**Computed minimum direct gaps for crystals that contain magnesium**

The table below lists the minimum direct gaps of 11 crystals that contain magnesium, which I calculated with revPBE+D3(BJ) in Quantum ESPRESSO 7.5. All calculations used structures that had previously been relaxed with PBE. The column with the mean atomic mass is determined by the formula of each crystal rather than by the calculations.

| crystal | structure | minimum direct gap (eV) | mean atomic mass (u) |
|---|---|---|---|
| MgSiO3 | R-3 | 6.1 | 20.08 |
| MgSiN2 | Pna2_1 | 4.5 | 20.10 |
| MgGeO3 | R-3 | 3.9 | 28.99 |
| Mg2SeS | P3m1 | 2.9 | 39.91 |
| MgSnO3 | R-3 | 2.9 | 38.20 |
| MgZnO2 | Cmmm | 2.2 | 30.42 |
| Mg6Te5Se | P3m1 | 2.2 | 71.90 |
| K2MgSnO4 | F-43m | 2.0 | 35.65 |
| NaMgSb | P4/nmm | 1.2 | 56.35 |
| MgSb2O6 | P4_2/mnm | 1.2 | 40.42 |
| MgTe2 | Pa-3 | 1.1 | 93.17 |

In general, the minimum direct gap is smaller where the mean atomic mass is higher, though not in every case. The tendency does not hold for Mg2SeS and MgZnO2. The mean atomic mass of Mg2SeS is higher (39.91 u, against 30.42 u for MgZnO2). Its minimum direct gap is larger (2.9 eV, against 2.2 eV). In this set, the minimum direct gap is largest for MgSiO3 and smallest for MgTe2. The minimum direct gap decreases monotonically along MgSiO3 6.1 eV, MgGeO3 3.9 eV, MgSnO3 2.9 eV, where only one element changes down a group.